Collected here are the band gap and ionisation energy of 16 films with (110) faces that contain arsenic. None of the values is taken from experiment, since each was obtained in an HSE06 calculation with VASP. The crystal structures were taken from an earlier relaxation with PBEsol.

```
crystal,crystal structure,film,band gap (eV),ionisation energy (eV)
Be5Sn5Sb6As4(110),–,"11 Å, As at the surface",0.475,5.006
Ti2Rh2AsP(110),–,"8 Å, P at the surface",0.559,4.170
B7As5N2(110),–,"12 Å, N at the surface",0.586,5.068
TiRhAs(110),–,"8 Å, As at the surface",0.611,4.382
BAs(110),–,"12 Å, As at the surface",0.875,5.534
InAs(110),zinc blende,6.4 Å,0.920,5.267
ZnSnAs2(110),I-42d,8.3 Å,1.020,5.231
In5Sb2As3(110),–,"11 Å, Sb at the surface",1.025,4.844
Al2SbAs(110),–,"8 Å, Sb at the surface",1.153,5.193
Ga2SbAs(110),–,"9 Å, As at the surface",1.248,5.078
GaAs(110),zinc blende,10.0 Å,1.369,5.325
Ga2AsP(110),–,"8 Å, As at the surface",1.637,5.419
AlAs(110),zinc blende,12.0 Å,1.663,5.819
CdSnAs2(110),I-42d,4.3 Å,1.677,5.647
MgGeAs2(110),I-42d,4.2 Å,1.714,5.794
Al2AsP(110),–,"8 Å, P at the surface",1.923,6.015
```

Within the table, Al2AsP(110) has the highest ionisation energy, at 6.015 eV, while Ti2Rh2AsP(110) has the lowest, at 4.170 eV. Crystals with a larger band gap tend to have a higher ionisation energy as well, although the trend is not strict. One pair that departs from this trend is Ga2SbAs(110) and BAs(110). Although the band gap of Ga2SbAs(110) is larger (1.248 eV compared with 0.875 eV), its ionisation energy of 5.078 eV is lower than the 5.534 eV found for BAs(110). The mean ionisation energy amounts to 5.676 eV among the 3 crystals that contain aluminium and to 5.136 eV among the remaining ones.